In this example we consider 10 crystals of space group R32 that contain oxygen. For each of them the band gap, density, volume per atom and effective electron mass were calculated at the PBEsol level using GPAW, and the results are collected in the following table.

| crystal | band gap (eV) | density (g/cm³) | volume per atom (Å³) | electron mass (mₑ) |
|---|---|---|---|---|
| LaCo3B4O12 | 0.686 | 4.96 | 9.23 | 1.75 |
| MgHfAl2O6 | 3.722 | 6.20 | 9.44 | 0.48 |
| CaHfAl2O6 | 3.846 | 6.22 | 9.83 | 0.73 |
| CaAl2SnO6 | 1.157 | 5.10 | 10.05 | 0.29 |
| SrHfAl2O6 | 3.693 | 6.76 | 10.21 | 0.66 |
| BaHfAl2O6 | 3.155 | 7.15 | 10.82 | 0.53 |
| LaAl2BiO6 | 2.646 | 7.63 | 10.83 | 0.32 |
| Y2SnPbO6 | 1.127 | 6.68 | 14.91 | 4.35 |
| SiO2 | 5.573 | 2.04 | 16.34 | 0.57 |
| GeO2 | 3.117 | 3.02 | 19.18 | 0.48 |

The band gap ranges from 0.686 eV for LaCo3B4O12 to 5.573 eV for SiO2. We find no clear connection between density and band gap among these crystals. The crystals SrHfAl2O6 and Y2SnPbO6 agree closely in density (6.76 g/cm³ against 6.68 g/cm³) but differ markedly in band gap (3.693 eV against 1.127 eV).